**Fluorine interstitials and their maximum shift of a host atom and maximum gap near the Fermi level**

The following table holds calculated maximum shift of a host atom and maximum gap near the Fermi level for 13 fluorine interstitials. VASP was used with PBEsol for all of them.

| crystal | crystal structure | defect | max. shift of a host atom (Å) | max. gap near the Fermi level (eV) |
|---|---|---|---|---|
| Al2InN3 | P3m1 | F interstitial, cell of 37 atoms | 0.14 | 1.483 |
| MgZnO2 | P3m1 | F interstitial, cell of 37 atoms | 0.19 | 1.766 |
| VInC2 | R3m | F interstitial, cell of 29 atoms | 0.28 | 0.798 |
| Al3SbAs2 | P3m1 | F interstitial, cell of 37 atoms | 0.35 | 0.573 |
| ZrHfTiGeO8 | I-4 | F interstitial, cell of 25 atoms | 0.52 | 2.762 |
| MgTe | wurtzite | F interstitial, cell of 37 atoms | 0.65 | 2.352 |
| GaP | R-3m | F interstitial, cell of 29 atoms | 0.67 | 0.825 |
| Ge | P4_32_12 | F interstitial, cell of 25 atoms | 0.71 | 0.328 |
| Mg2SiO4 | spinel | F interstitial, cell of 29 atoms | 1.07 | 2.453 |
| Mg2SiGeO6 | Cm | F interstitial, cell of 31 atoms | 1.18 | 2.837 |
| NaLiNb2O6 | R3 | F interstitial, cell of 41 atoms | 1.33 | 1.995 |
| BeCdSeS | Pmm2 | F interstitial, cell of 33 atoms | 1.59 | 1.635 |
| Zr3N4 | I-43d | F interstitial, cell of 29 atoms | 2.09 | 0.652 |

The largest maximum shift of a host atom in the table belongs to the F interstitial in Zr3N4, at 2.09 Å. The smallest belongs to the F interstitial in Al2InN3, at 0.14 Å. The maximum shift of a host atom does not tell us much about the maximum gap near the Fermi level here.